For each of 9 point defects in crystals that contain aluminium, the table gives the outward shift of the neighbours, maximum shift of a host atom and defect formation energy as calculated with PET-MAD-S 1.6 in UPET.

| crystal | crystal structure | defect | mean outward shift of neighbours (Å) | max. shift of a host atom (Å) | defect formation energy (eV) |
|---|---|---|---|---|---|
| La2Al2I | P6_3/mmc | I vacancy, cell of 39 atoms | 0.00 | 0.04 | 4.1 |
| Sc2AlInN4 | Pmmm | In vacancy, cell of 31 atoms | 0.10 | 0.16 | 4.1 |
| NbAl10Mo | P312 | Al vacancy (site 3 of 5), cell of 35 atoms | -0.02 | 0.05 | 1.9 |
| Al4SbAsP2 | R3m | P-on-Al antisite (next to 1 As and 3 Sb), cell of 32 atoms | 0.00 | 0.08 | 1.7 |
| TiAl6Mo | C2/m | Mo-on-Al antisite (next to 8 Al, 2 Mo and 2 Ti), cell of 24 atoms | 0.00 | 0.15 | 1.4 |
| Ti2NbAl5 | Pmm2 | Nb-on-Al antisite (site 2 of 5), cell of 32 atoms | 0.00 | 0.09 | 1.0 |
| Al | hcp | Al vacancy, cell of 47 atoms | -0.04 | 0.04 | 0.7 |
| Al4NiCu3 | Pmmm | Cu vacancy (8-fold site), cell of 31 atoms | -0.08 | 0.09 | 0.1 |
| Al3SbAs2 | P3m1 | As-on-Sb antisite, cell of 54 atoms | -0.13 | 0.14 | -0.8 |

Of the crystals listed, the In vacancy in Sc2AlInN4 has the largest outward shift of the neighbours (0.10 Å) and the As-on-Sb antisite in Al3SbAs2 the smallest outward shift of the neighbours (-0.13 Å). Crystals with a larger outward shift of the neighbours tend to have a higher defect formation energy as well. One departure from the tendency involves the Nb-on-Al antisite in Ti2NbAl5 and the Al vacancy in NbAl10Mo. Although the Nb-on-Al antisite in Ti2NbAl5 has the larger outward shift of the neighbours of the two, at 0.00 Å against -0.02 Å, its defect formation energy of 1.0 eV is lower than the 1.9 eV of the Al vacancy in NbAl10Mo. The defects are neutral, and their energies are for atoms exchanged with the pure elements.